Calculated ionisation energy and minimum direct gap of sheets that contain molybdenum

Collected here are the ionisation energy and minimum direct gap of 10 sheets that contain molybdenum. None of the values is taken from experiment, since each was obtained in an rVV10 calculation with the unnamed code.

```
crystal,form,ionisation energy (eV),minimum direct gap (eV)
ZnMoO4,single layer,7.7,3.00
W2MoS6,single layer,5.9,1.69
MoS2,single layer,6.1,1.63
MoSeS,3 layers,5.3,1.37
MoSe2,3 layers,5.2,1.34
Mo5Te2Se8,single layer,5.3,1.31
MoTeSe,single layer,5.1,1.22
WMoTe2S2,single layer,5.2,1.09
WMoTe4,single layer,4.9,1.02
MoTe4Br,2 layers,5.1,0.86
```

- At the upper end of the ionisation energy values stands ZnMoO4 with 7.7 eV, and at the lower end stands WMoTe4 with 4.9 eV.
- Crystals with a higher ionisation energy tend to have a larger minimum direct gap as well, although the trend is not strict.
- An exception to the trend appears when MoS2 is compared with W2MoS6. The ionisation energy of MoS2, 6.1 eV, is higher than that of W2MoS6, 5.9 eV, and still its minimum direct gap is smaller, 1.63 eV against 1.69 eV.
- For the 5 crystals that contain tellurium, the mean ionisation energy is 5.1 eV, and for all other crystals in the table it is 6.0 eV.